The values of surface energy and minimum direct gap in the table come from r2SCAN calculations in VASP 6.6.1 on 10 films that contain mercury.

| crystal | crystal structure | film | surface energy (J/m²) | minimum direct gap (eV) |
|---|---|---|---|---|
| Hg5Te2S3(11-20) | R3m | 4.4 Å | 0.1 | 1.65 |
| KHgS(001) | C2/m | 21.3 Å | 0.2 | 1.44 |
| Cd2Hg2Te3Se(11-20) | R3m | 11.6 Å | 0.2 | 0.90 |
| Zn4HgTe5(11-20) | R3m | 4.4 Å | 0.2 | 2.29 |
| MgHg2Te3(100) | I-4m2 | 9.2 Å | 0.2 | 1.30 |
| ZnHgSe2(11-20) | R3m | 8.3 Å | 0.2 | 1.41 |
| Cd2HgTeS2(11-20) | P3m1 | 8.6 Å | 0.2 | 1.50 |
| GaHgSbTe(11-20) | R3m | 4.4 Å | 0.2 | 1.73 |
| ZnHgS2(10-10) | P6_3mc | 6.8 Å | 0.3 | 1.30 |
| CdHgS2(11-20) | R3m | 6.2 Å | 0.4 | 1.61 |

We find no clear link between the surface energy and the minimum direct gap in this set. At 2.29 eV, the minimum direct gap of Zn4HgTe5(11-20) exceeds that of every other crystal here, and at 0.90 eV, the minimum direct gap of Cd2Hg2Te3Se(11-20) falls below all the rest.